The 10 films with (001) faces in the table below are compared by their work function and density of states near the Fermi level. Every entry is a calculated value, obtained with HSE06 as implemented in the unnamed plane-wave code. Before these calculations, the structures were relaxed with a different method, r2SCAN.

| crystal | crystal structure | film | work function (eV) | DOS within 0.2 eV of the Fermi level (states/eV per atom) |
|---|---|---|---|---|
| HfTi4N4(001) | I4/m | 8.4 Å | 2.6 | 0.3 |
| Ti2AlO5(001) | Cmcm | 4.8 Å | 3.4 | 0.4 |
| Ta8Au(001) | I4/mmm | 5.1 Å | 3.7 | 0.9 |
| V4Pd5(001) | I4/mmm | 7.4 Å | 4.3 | 0.5 |
| CaRu4Sn6(001) | I-42m | 14.7 Å | 4.6 | 0.4 |
| Sr2AlO4(001) | I4/mmm | 12.4 Å | 4.7 | 0.7 |
| NbNi4P2(001) | P4_2/mnm | 7.0 Å | 4.8 | 0.4 |
| HfCo4Ge6(001) | I-42m | 8.5 Å | 5.0 | 0.4 |
| NbPt8(001) | I4/mmm | 7.8 Å | 5.2 | 0.8 |
| CuPSe(001) | Pnma | 10.7 Å | 5.3 | 0.4 |

The work function does not appear to follow the density of states near the Fermi level in any recognisable way here.